**Calculated elastic constant C11 and minimum direct gap for crystals with the zinc-blende structure**

This report covers 9 crystals with the zinc-blende structure. Their elastic constant C11 and minimum direct gap were obtained from LDA calculations carried out with Quantum ESPRESSO 7.5.

| crystal | C11 (GPa) | minimum direct gap (eV) |
|---|---|---|
| BN | 820.3 | 8.88 |
| CdSe | 70.5 | 0.36 |
| BeSe | 138.2 | 4.42 |
| GaN | 287.8 | 1.94 |
| BP | 357.3 | 3.42 |
| MgSe | 62.5 | 2.54 |
| BAs | 288.0 | 3.29 |
| ZnSe | 97.9 | 1.25 |
| BSb | 201.8 | 2.92 |

Among these crystals, MgSe has the lowest elastic constant C11, 62.5 GPa, while BN has the highest elastic constant C11, 820.3 GPa. The minimum direct gap and the elastic constant C11 broadly move together here. Where the minimum direct gap is larger, the elastic constant C11 is mostly higher too. An example that breaks the trend is BeSe, which has a larger minimum direct gap than GaN (4.42 eV and 1.94 eV) but an elastic constant C11 that is lower (138.2 GPa and 287.8 GPa). MgSe and ZnSe do not follow the tendency either. With 2.54 eV for MgSe and 1.25 eV for ZnSe, the minimum direct gap is larger for MgSe, while the elastic constant C11 is lower for MgSe, at 62.5 GPa against 97.9 GPa. A clear example of a group trend is BN 820.3 GPa, BP 357.3 GPa, BAs 288.0 GPa, BSb 201.8 GPa: one element moves down its group, and with each step the elastic constant C11 goes down.